**Elastic constant C12 and lattice parameter a in a set of crystals of space group I-4 that contain sulfur**

Here we look at 9 crystals of space group I-4 that contain sulfur. Their elastic constant C12 and lattice parameter a were calculated with PBE, using the unnamed code, and are given in the table.

```
crystal    C12 (GPa)  a (Å)
ZrZnCu2S4         62   5.43
LiIn2CuS4         40   5.64
Ga2HgS4           25   5.65
Li2CdSiS4         27   5.65
AlGaAg2S4         53   5.76
ZnHgSiS4          23   5.77
InPS4              2   5.86
ScPS4              9   6.07
AuPS4              1   6.57
```

When we compare the lattice parameter a with the elastic constant C12, we see that a larger lattice parameter a usually comes with a lower elastic constant C12. This does not hold for AlGaAg2S4 and Ga2HgS4, though: the lattice parameter a of AlGaAg2S4 is larger (5.76 Å compared with 5.65 Å), yet its elastic constant C12 is higher than that of Ga2HgS4 (53 GPa compared with 25 GPa). The elastic constant C12 ranges from 1 GPa for AuPS4 up to 62 GPa for ZrZnCu2S4. Whether all of these crystals can be made is not something these calculations answer, and a few exist only on paper.